### Calculated density, effective hole mass and minimum direct gap for crystals that contain lanthanum

The following table gives calculated values of density, effective hole mass and minimum direct gap for 9 crystals that contain lanthanum. All calculations used r2SCAN and were run in VASP.

| crystal | structure | density (g/cm³) | hole mass (mₑ) | minimum direct gap (eV) |
|---|---|---|---|---|
| LaScB2O6 | R-3 | 4.2 | 1.882 | 5.311 |
| La2YAlO6 | C2/m | 6.2 | 1.360 | 4.718 |
| LaYO3 | C2/m | 6.1 | 1.983 | 4.620 |
| LaLuScAlO6 | R3 | 6.3 | 1.438 | 4.419 |
| LaZrNO2 | I2_12_12_1 | 6.5 | 1.263 | 2.856 |
| LiLaNb2O7 | I-4m2 | 5.0 | 1.518 | 2.300 |
| LaSn2BiO6 | R-3 | 6.8 | 1.692 | 1.689 |
| LaYCu2Te2O2 | P4mm | 6.8 | 0.464 | 1.675 |
| La2TaAlO7 | Cmmm | 6.3 | 1.410 | 1.268 |

The minimum direct gap and the density tend to run in opposite directions: where the minimum direct gap is larger, the density is usually lower. An exception: La2YAlO6 has a larger minimum direct gap than LiLaNb2O7 (4.718 eV and 2.300 eV), but the density of La2YAlO6, 6.2 g/cm³, is higher than that of LiLaNb2O7, 5.0 g/cm³. Likewise, LaSn2BiO6 has a larger minimum direct gap than La2TaAlO7, 1.689 eV against 1.268 eV, while the density of LaSn2BiO6 is higher than that of La2TaAlO7, 6.8 g/cm³ against 6.3 g/cm³.